## Computed volume per atom, formation energy and net spin moment per atom of crystals of three elements

For 12 crystals of three elements, the volume per atom, formation energy and net spin moment per atom were calculated with PBEsol, using VASP, and are given in the following table.

```
crystal            volume per atom (Å³)  formation energy (eV/atom)  net moment per atom (μB)
FeCoAu (Pmm2)                    13.067                       0.153                      1.49
CuSeO4 (Cmcm)                    11.933                      -0.609                      0.17
MnZnS2 (Cm)                      19.522                      -0.660                      0.00
Hf2VN3 (P2_1/m)                  10.503                      -1.681                      0.16
Fe6PtGe (P4/mmm)                 11.826                      -0.083                      1.71
Fe3Ag3Sb2 (P4mm)                 16.062                       0.135                      0.86
Cs3NiCl5 (I4/mcm)                33.179                      -1.542                      0.22
MnInO3 (R3m)                     11.494                      -1.668                      0.74
Mn2SO3 (Pmc2_1)                  12.079                      -1.342                      1.00
K2CuF4 (I4/mmm)                  15.032                      -2.281                      0.00
Fe5Co4Ni (P4/mmm)                10.968                       0.002                      2.12
Fe6PdPt (P4/mmm)                 12.383                       0.029                      2.07
```

The 5 crystals that contain iron have a mean net spin moment per atom of 1.65 μB. For the remaining crystals the mean is 0.33 μB. A higher formation energy goes, as a rule, with a larger net spin moment per atom. The tendency does not hold for FeCoAu and Fe5Co4Ni. With a formation energy of 0.153 eV/atom, FeCoAu exceeds Fe5Co4Ni (0.002 eV/atom), but the net spin moment per atom of FeCoAu, 1.49 μB, is smaller than that of Fe5Co4Ni, 2.12 μB. Likewise, MnZnS2 has a higher formation energy than MnInO3, at -0.660 eV/atom compared with -1.668 eV/atom, but the net spin moment per atom of MnZnS2 (0.00 μB) is smaller than that of MnInO3 (0.74 μB).